### Calculated electron affinity, ionisation energy and minimum direct gap for films that contain sulfur

The numbers below are calculated, not measured: electron affinity, ionisation energy and minimum direct gap for 10 films that contain sulfur, obtained with PBEsol in SIESTA. The crystal structures were relaxed beforehand with r2SCAN, not with the method used for these values.

```
crystal          crystal structure    film  electron affinity (eV)  ionisation energy (eV)  minimum direct gap (eV)
Pb2SeS(100)                 P4/nmm   8.6 Å                   3.347                   4.452                      1.2
LaSO(110)                     Cmce  10.7 Å                   1.614                   3.464                      2.0
Cu2S(001)                 P4_32_12  13.0 Å                   3.560                   4.607                      1.1
MgPbSeS(11-20)               P-6m2   9.9 Å                   4.086                   5.156                      1.1
Cd5SeS4(11-20)                 R3m   8.3 Å                   4.218                   5.987                      1.8
SrSnS2(010)                 P2_1/c   5.8 Å                   2.098                   3.833                      1.7
Cd5TeSe2S2(100)              I-4m2   8.6 Å                   4.191                   5.485                      1.3
CsLuS2(11-20)                 R-3m   7.9 Å                   1.545                   3.957                      2.4
Li2GePbS4(100)               I-42m   6.5 Å                   4.245                   6.153                      1.9
ZnS(11-20)                wurtzite   5.8 Å                   3.143                   6.307                      3.2
```

In this set, Li2GePbS4(100) has the largest electron affinity, 4.245 eV, and CsLuS2(11-20) the smallest, 1.545 eV. As a rough rule, crystals with a higher ionisation energy here also tend to have a larger electron affinity, though not in every case. For ZnS(11-20) and MgPbSeS(11-20), the ionisation energy is 6.307 eV and 5.156 eV, and the electron affinity is 3.143 eV and 4.086 eV. Here the crystal with the higher ionisation energy has the smaller electron affinity, against the tendency. Splitting the table helps here: 4 crystals contain selenium, with a mean electron affinity of 3.961 eV, while the others average 2.701 eV.